Calculated gap between filled and empty levels and maximum atomic spin moment of point defects in crystals that contain oxygen

Using revTPSS as implemented in VASP, the gap between filled and empty levels and maximum atomic spin moment of 13 point defects in crystals that contain oxygen were calculated. The results are shown below. All structures used here had first been relaxed with PBE.

| crystal | crystal structure | defect | gap between filled and empty levels (eV) | max. spin moment of an atom (μB) |
|---|---|---|---|---|
| TiMnO3 | R-3 | Mn vacancy, cell of 39 atoms | 0.000 | 4.317 |
| ZrHf2MoO8 | Amm2 | O vacancy (site 4 of 6), cell of 23 atoms | 0.189 | 2.549 |
| Nb2O5 | C2/c | Nb vacancy, cell of 27 atoms | 0.071 | 1.243 |
| YNbO4 | C2/c | 12.5% N | 0.653 | 0.490 |
| Zr3HfO8 | I-42m | F interstitial, cell of 25 atoms | 1.508 | 0.431 |
| YTaO4 | P2/c | Y vacancy, cell of 23 atoms | 0.254 | 0.429 |
| LaYO3 | Cm | La vacancy, +4.5% biaxial strain in the (10-10) plane, cell of 29 atoms | 0.000 | 0.422 |
| SnO2 | P3_121 | 16.7% Ga | 1.036 | 0.406 |
| SiGeO4 | C2 | P-doped, cell of 36 atoms | 1.608 | 0.387 |
| HfTiO4 | Pmma | Hf vacancy, cell of 23 atoms | 0.169 | 0.385 |
| NaCuO2 | C2/m | 16.7% F | 0.041 | 0.296 |
| SiO2 | C2 | Ga-doped, cell of 24 atoms | 0.000 | 0.191 |
| Mg5Zn2O7 | C2/m | Mg vacancy (site 3 of 3), cell of 41 atoms | 0.000 | 0.184 |

For the crystals listed, the gap between filled and empty levels and the maximum atomic spin moment appear to be unrelated in any clear way.